We calculated the density of states near the Fermi level and mean nearest-neighbour distance of 10 crystals of four elements with PBEsol in VASP. The table collects the results.

```
crystal      structure  DOS within 0.2 eV of the Fermi level (states/eV per atom)  mean nearest-neighbour distance (Å)
ZnAl2SnO6        P-6m2                                                        0.1                                 1.95
Zn2CdSnO4         P3m1                                                        0.1                                 2.07
HfTi2CN2          I4mm                                                        0.3                                 2.10
LaCuPO            R-3m                                                        0.5                                 2.32
CoPdRuSi6         Imm2                                                        0.2                                 2.32
TaNiSiGe        Pmn2_1                                                        0.7                                 2.41
HfNb3Si2Ge2         Pm                                                        0.6                                 2.54
GaNi3Ag3Bi        Pmm2                                                        0.5                                 2.56
ScTaGa2As2        F222                                                        0.4                                 2.67
La2CuAgSi2       P-6m2                                                        0.6                                 2.69
```

Crystals with a larger mean nearest-neighbour distance tend to have a higher density of states near the Fermi level. Against this tendency, ScTaGa2As2 has a larger mean nearest-neighbour distance than TaNiSiGe (2.67 Å and 2.41 Å) and still a lower density of states near the Fermi level (0.4 states/eV per atom and 0.7 states/eV per atom). The 3 crystals that contain oxygen have a mean density of states near the Fermi level of 0.2 states/eV per atom, the others one of 0.5 states/eV per atom.

These calculations do not show whether all of these crystals can be made, and some exist only on paper.